This table holds calculated minimum optical phonon frequency, maximum zone-centre phonon frequency without LO shift and bulk modulus for 12 crystals that contain arsenic. The calculations were done in UPET 0.3.1 at the PET-OMAD-S level.

| crystal | structure | min. optical phonon at Γ (cm⁻¹) | max. phonon at Γ, no LO shift (cm⁻¹) | bulk modulus (GPa) |
|---|---|---|---|---|
| Al5SbAs4 | Imm2 | 61 | 356.7 | 63 |
| Al2InSb2As | P3m1 | 39 | 321.4 | 50 |
| In3BAs2P2 | R3m | 33 | 690.3 | 68 |
| Ga2InBiAs2 | P3m1 | 32 | 241.4 | 50 |
| RuAs2 | Pnnm | 122 | 298.0 | 149 |
| ZnSnAs2 | I-42d | 58 | 240.1 | 58 |
| GaSb3As3P | Pmm2 | 49 | 295.0 | 48 |
| Al2GaAs2P | P3m1 | 57 | 416.6 | 71 |
| AlGa3SbAs3 | Cm | 54 | 335.2 | 60 |
| Zn4InAs3 | P4/mmm | 12 | 214.4 | 48 |
| Ca2As | I4/mmm | 91 | 239.5 | 41 |
| Sc4Cu2AsPSe4 | C222 | 24 | 338.1 | 66 |

No crystal in the table exceeds the minimum optical phonon frequency of RuAs2, which is 122 cm⁻¹, and none falls below that of Zn4InAs3, which is 12 cm⁻¹. Knowing the bulk modulus of a crystal in this table tells little about its minimum optical phonon frequency. The mean minimum optical phonon frequency is 29 cm⁻¹ for the 4 crystals that contain indium and 64 cm⁻¹ for all others.